Crystals that contain carbon compared by density and density of states at the Fermi level

Using the unnamed code at the PBEsol level, we computed the density and density of states at the Fermi level of 6 crystals that contain carbon. The table collects these results.

```
crystal                density (g/cm³)  DOS at the Fermi level (states/eV per atom)
Mn4Co4CO (P4/mmm)                7.659                                        1.050
MgCoNi2C (P4/mmm)                6.670                                        0.690
Mg2Ni4RhRuC2 (I4/mmm)            7.420                                        0.596
AlInSn4C2 (P-6m2)                6.869                                        0.322
Ti2CN (P4/mmm)                   5.282                                        0.306
Si2GeC (R3m)                     3.976                                        0.231
```

Crystals with a higher density mostly have a higher density of states at the Fermi level as well, although this is a tendency rather than a strict rule. Mg2Ni4RhRuC2 and MgCoNi2C go against this. The density is higher for Mg2Ni4RhRuC2 (7.420 g/cm³) than for MgCoNi2C (6.670 g/cm³), whereas the density of states at the Fermi level of Mg2Ni4RhRuC2, 0.596 states/eV per atom, is lower than that of MgCoNi2C, 0.690 states/eV per atom. Of the crystals in the table, Mn4Co4CO has the highest density, 7.659 g/cm³, and Si2GeC has the lowest, 3.976 g/cm³.